## Point defects in crystals that contain sulfur, defect formation energy, gap between filled and empty levels and maximum atomic spin moment

Here are defect formation energy, gap between filled and empty levels and maximum atomic spin moment for 6 point defects in crystals that contain sulfur. All values come from PBE+D3(BJ) calculations run in CP2K 2026.2.

| crystal | crystal structure | defect | defect formation energy (eV) | gap between filled and empty levels (eV) | max. spin moment of an atom (μB) |
|---|---|---|---|---|---|
| InS | C2/m | S-on-In antisite, +1% biaxial strain in the (001) plane, cell of 36 atoms | 3.63 | 0.000 | 0.332 |
| GaSBr | Pmmn | Ga vacancy, cell of 23 atoms | 3.52 | 0.168 | 0.310 |
| Bi4Te3S3 | C2/m | Bi vacancy (site 1 of 2), cell of 29 atoms | 2.46 | 0.025 | 0.477 |
| ZnCdP2S6 | C2 | P-on-S antisite (site 2 of 3), cell of 30 atoms | 2.10 | 0.028 | 0.523 |
| Sn4Se3S5 | Cm | Se vacancy (site 2 of 2), cell of 23 atoms | 1.51 | 0.000 | 0.000 |
| SeS2 | C2 | Li interstitial, cell of 25 atoms | −0.73 | 0.150 | 0.436 |

Of all crystals in the table, the P-on-S antisite in ZnCdP2S6 has the largest maximum atomic spin moment (0.523 μB) and the Se vacancy in Sn4Se3S5 the smallest maximum atomic spin moment (0.000 μB). Knowing the gap between filled and empty levels here doesn't tell you much about the maximum atomic spin moment.

The defect energies listed are for neutral defects, with the pure elements as the source and sink of atoms.